# The mean nearest-neighbour distance, formation energy and effective electron mass of crystals that contain hafnium

This table gives calculated mean nearest-neighbour distance, formation energy and effective electron mass for 10 crystals that contain hafnium. The method is PBEsol, and the program is GPAW.

```
crystal	structure	mean nearest-neighbour distance (Å)	formation energy (eV/atom)	electron mass (mₑ)
Zr3HfO8	P-4m2	2.0701	-3.53	0.8
Ba2SrHf3O9	Cmmm	2.2404	-3.39	0.5
Zr2HfSiO8	C222	1.9164	-3.21	0.8
Hf3SiO8	Immm	1.9179	-3.21	0.8
SrHf2PbO6	Fm-3m	2.2306	-2.95	0.4
Sr2HfSnO6	P4/mmm	2.2010	-2.84	0.3
HfTiPb2O6	P4mm	2.0436	-2.46	0.8
Rb4HfPtBr12	P-3m1	2.7643	-1.45	0.8
HfTiS4	I4_1/amd	2.2738	-1.23	0.7
HfTiSi2C4	P3m1	1.9504	-0.02	0.6
```

The highest formation energy belongs to HfTiSi2C4 (-0.02 eV/atom), the lowest formation energy to Zr3HfO8 (-3.53 eV/atom). Sorting by mean nearest-neighbour distance leaves the formation energy without a recognisable pattern. Averaged over the 7 crystals that contain oxygen, the formation energy is -3.08 eV/atom. For the remaining crystals it is -0.90 eV/atom. Nearly the same mean nearest-neighbour distance does not mean the same formation energy, as Hf3SiO8 (1.9179 Å, -3.21 eV/atom) and HfTiSi2C4 (1.9504 Å, -0.02 eV/atom) show.